### Volume per atom and density of crystals of two elements

Listed: volume per atom and density of 7 crystals of two elements, computed with PBE in VASP. The mean atomic mass column is fixed by composition and is not a result of the calculations.

| crystal | structure | volume per atom (Å³) | density (g/cm³) | mean atomic mass (u) |
|---|---|---|---|---|
| ErBe | WC type | 22.04 | 6.6 | 88 |
| Na16Cu | Amm2 | 35.62 | 1.2 | 25 |
| AgW | P6/mmm | 19.28 | 12.6 | 146 |
| Ho3N | P4/mmm | 24.35 | 8.7 | 127 |
| K2Sm | cubic Laves | 48.55 | 2.6 | 76 |
| Li3H2 | P4/mbm | 10.07 | 0.8 | 5 |
| In4O5 | P1 | 14.43 | 6.9 | 60 |

A higher density mostly goes with a higher mean atomic mass here. Compare In4O5 (density 6.9 g/cm³, mean atomic mass 60 u) with ErBe (density 6.6 g/cm³, mean atomic mass 88 u). In4O5 has the higher density, yet the lower mean atomic mass. The density of ErBe is below that of In4O5 in spite of heavier atoms. This follows from the larger volume per atom of ErBe, 22.04 Å³ against 14.43 Å³, since density equals mean atomic mass divided by volume per atom. AgW has the highest density in the table, at 12.6 g/cm³. Li3H2 has the lowest, at 0.8 g/cm³.